Computed values for crystals of three elements: elastic constant C11, longitudinal speed of sound and elastic constant C12

Using SevenNet 0.13.0 with SevenNet-l3i5, the elastic constant C11, longitudinal speed of sound and elastic constant C12 were calculated for 10 crystals of three elements, and the results are gathered in the table.

| crystal | structure | C11 (GPa) | longitudinal speed of sound (km/s) | C12 (GPa) |
|---|---|---|---|---|
| Mg2Hf3O8 | P6_3mc | 295 | 5.3 | 113 |
| Na2PbO2 | I4/mmm | 60 | 3.1 | 7 |
| K2WCl6 | Fm-3m | 14 | 2.3 | 10 |
| Cd3BN3 | P4/mmm | 149 | 4.3 | 68 |
| HfTiCl6 | Fm-3m | 103 | 4.8 | 13 |
| Nb4CN3 | Pm-3m | 544 | 7.2 | 163 |
| TiCuSb | P6_3/mmc | 191 | 4.8 | 151 |
| SrMgGe | half-Heusler | 72 | 4.1 | 23 |
| Al4CuRu | I422 | 140 | 5.4 | 117 |
| Na3AsSe3 | R3c | 30 | 2.7 | 16 |

- Looking down the table, the crystals with a higher elastic constant C11 mostly show a higher longitudinal speed of sound as well.
- TiCuSb does not fit this tendency: its elastic constant C11 is higher than that of Al4CuRu (191 GPa against 140 GPa), yet its longitudinal speed of sound is lower (4.8 km/s against 5.4 km/s).
- Among these crystals, Nb4CN3 has the highest longitudinal speed of sound at 7.2 km/s, while K2WCl6 has the lowest at 2.3 km/s.